Overview of density of states near the Fermi level, volume per atom and Fermi velocity in crystals of space group P4/mmm that contain palladium

The table below lists the density of states near the Fermi level, volume per atom and Fermi velocity of 12 crystals of space group P4/mmm that contain palladium, all calculated with r2SCAN in the unnamed plane-wave code.

| crystal | DOS within 0.2 eV of the Fermi level (states/eV per atom) | volume per atom (Å³) | mean Fermi velocity (×10⁵ m/s) |
|---|---|---|---|
| La2CuPd | 0.86 | 24.5 | 4.40 |
| In2Pd | 0.36 | 21.3 | 10.32 |
| InAu2Pd | 0.41 | 17.5 | 7.50 |
| Mg2AgPd | 0.33 | 16.9 | 10.05 |
| InAuPd2 | 0.17 | 16.6 | 6.42 |
| AgPd | 0.38 | 16.0 | 7.95 |
| Ti2ZnPd | 1.00 | 15.4 | 2.87 |
| Pd2SiGe | 0.42 | 15.2 | 7.30 |
| FePdPt2 | 0.66 | 14.6 | 4.24 |
| ZnPd | 0.21 | 13.9 | 11.18 |
| FePd | 0.61 | 13.7 | 5.12 |
| Zn2CuPd | 0.30 | 13.2 | 9.11 |

- The largest volume per atom in this set belongs to La2CuPd (24.5 Å³). The smallest belongs to Zn2CuPd (13.2 Å³).
- We see no clear connection between volume per atom and density of states near the Fermi level across these crystals.
- For Ti2ZnPd and Pd2SiGe the volume per atom is almost the same (15.4 Å³ versus 15.2 Å³), yet the density of states near the Fermi level of Ti2ZnPd is 1.00 states/eV per atom and that of Pd2SiGe is 0.42 states/eV per atom.